The following 10 crystals of 5 elements are listed with their effective electron mass and mean nearest-neighbour distance, as calculated with HISS in the unnamed program.

```
crystal         structure  electron mass (mₑ)  mean nearest-neighbour distance (Å)
Cu2HgSiSe2S2         Fmm2                0.19                                2.273
MgCuAgSiSe4           I-4                0.19                                2.382
Ga2CuAgTe2S2           C2                0.18                                2.426
MgAg2SnTe3S            Cc                0.16                                2.590
Al2GaInB2Sb6           C2                0.14                                2.508
Zn3In3AsP2Te3          Cm                0.10                                2.483
CdCuAgGeTe4           I-4                0.10                                2.644
Zn3In3As2PTe3          Cm                0.09                                2.501
Ag2HgSnTe3S            Cc                0.09                                2.604
Al2GaCd3Bi3Te3         Cm                0.03                                2.717
```

The mean nearest-neighbour distance and the effective electron mass broadly move in opposite directions: where the mean nearest-neighbour distance is larger, the effective electron mass is mostly smaller. One counterexample is MgAg2SnTe3S, whose mean nearest-neighbour distance of 2.590 Å is larger than that of Zn3In3AsP2Te3 (2.483 Å), although its effective electron mass, 0.16 mₑ, is larger than the 0.10 mₑ of Zn3In3AsP2Te3.